Crystals with the cubic perovskite structure: lattice parameter a, refractive index, minimum direct gap and maximum zone-centre phonon frequency without LO shift

Each row of the table belongs to one of 13 crystals with the cubic perovskite structure and gives lattice parameter a, refractive index, minimum direct gap and maximum zone-centre phonon frequency without LO shift, calculated with PBEsol in VASP 6.6.1.

```
crystal   a (Å)  long-wavelength refractive index  minimum direct gap (eV)  max. phonon at Γ, no LO shift (cm⁻¹)
HfSnO3   4.0943                               2.7                      1.7                                594.52
CsTaO3   4.0973                               2.5                      1.8                                421.94
HfGeO3   4.0534                               2.9                      1.8                                647.73
MgTiO3   3.8020                               2.5                      2.2                                642.62
GeSnO3   4.0094                               2.7                      2.4                                757.89
CsSrH3   4.8021                               1.9                      2.5                               1059.81
LiTaO3   3.9321                               2.3                      3.1                                612.05
CaZrO3   4.1006                               2.2                      3.6                                611.71
LuGaO3   3.7749                               2.2                      3.8                                757.91
SrHfO3   4.0959                               2.1                      4.0                                597.31
CsCaBr3  5.6463                               1.8                      4.6                                207.16
KCdF3    4.3970                               1.5                      4.6                                437.48
BaNaF3   4.1898                               1.6                      6.1                                499.01
```

Looking at the minimum direct gap alone, the range runs from 1.7 eV for HfSnO3 to 6.1 eV for BaNaF3. In most cases, the refractive index is lower where the minimum direct gap is larger. Compare LuGaO3 with CsSrH3: LuGaO3 has the larger minimum direct gap, 3.8 eV against 2.5 eV, and still its refractive index (2.2) is higher than that of CsSrH3 (1.9).